In a series of UPET calculations with PET-MAD-S 1.6, the shear modulus and volume per atom were determined for 13 crystals that contain tungsten, and the table summarizes the outcome. The mean atomic mass in the table is not a result of the calculations but follows directly from the chemical formula.

| crystal | structure | shear modulus (GPa) | mean atomic mass (u) | volume per atom (Å³) |
|---|---|---|---|---|
| WMoB8 | Pmmn | 270.3 | 36.6 | 8.428 |
| WMoB4 | P-3m1 | 193.9 | 53.8 | 9.135 |
| W2MoN3 | Cm | 124.3 | 84.3 | 10.111 |
| NbW3C4 | Pm-3m | 126.3 | 86.6 | 10.562 |
| Nb3WC4 | Pm-3m | 138.5 | 63.8 | 11.088 |
| CrWO6 | P4/mmm | 124.1 | 41.5 | 12.731 |
| TaWMo3P5 | P3m1 | 126.1 | 80.8 | 14.697 |
| WMo6 | C2/m | 102.1 | 108.5 | 15.853 |
| Al4CuW | Cmme | 21.4 | 59.2 | 16.107 |
| AgW3 | P2/m | 102.0 | 164.8 | 16.221 |
| NbW4 | C2/m | 107.4 | 165.7 | 16.345 |
| TaW | CsCl type | 57.6 | 182.4 | 16.854 |
| HfTaW2Mo2 | Imm2 | 78.1 | 153.2 | 17.420 |

Of all the crystals listed, WMoB8 shows the highest shear modulus (270.3 GPa) and Al4CuW the lowest (21.4 GPa). As a rule, though not without exceptions, the crystals with a higher shear modulus are those with a smaller volume per atom. One pair that departs from this trend is Nb3WC4 and W2MoN3. Although the shear modulus of Nb3WC4 is higher (138.5 GPa compared with 124.3 GPa), its volume per atom of 11.088 Å³ is larger than the 10.111 Å³ found for W2MoN3. With shear modulus values of 126.3 GPa and 126.1 GPa, NbW3C4 and TaWMo3P5 are nearly equal in this respect, while their volume per atom values, 10.562 Å³ and 14.697 Å³, are clearly apart.